The rows hold 6 crystals that contain lead. Their minimum direct gap and effective electron mass are calculated values, obtained with r2SCAN+rVV10 in the unnamed plane-wave code. Before these calculations, each structure was relaxed with PBEsol. The mean atomic mass was not computed. It is read off the chemical formula.

```
crystal,minimum direct gap (eV),electron mass (mₑ),mean atomic mass (u)
HfSi4PbN8 (Pm),1.360,0.49,43.6
Zr2TiPb3O9 (Amm2),3.258,1.29,66.4
ZnHgPb2S4 (Cm),1.168,0.27,101.1
Ge2PbTe2Se (P1),0.777,0.28,114.4
Sc2Pb2Te5 (Cm),1.193,0.70,126.9
CdPbTe2 (Cm),1.415,0.86,143.7
```

The largest effective electron mass belongs to Zr2TiPb3O9 (1.29 mₑ), and the smallest effective electron mass to ZnHgPb2S4 (0.27 mₑ). Where the effective electron mass is larger, the minimum direct gap is mostly larger too. Ge2PbTe2Se and ZnHgPb2S4 go against this. Ge2PbTe2Se has the larger effective electron mass (0.28 mₑ against 0.27 mₑ) but the smaller minimum direct gap (0.777 eV against 1.168 eV). A calculation like this says nothing about synthesis. Some of these crystals exist only on paper.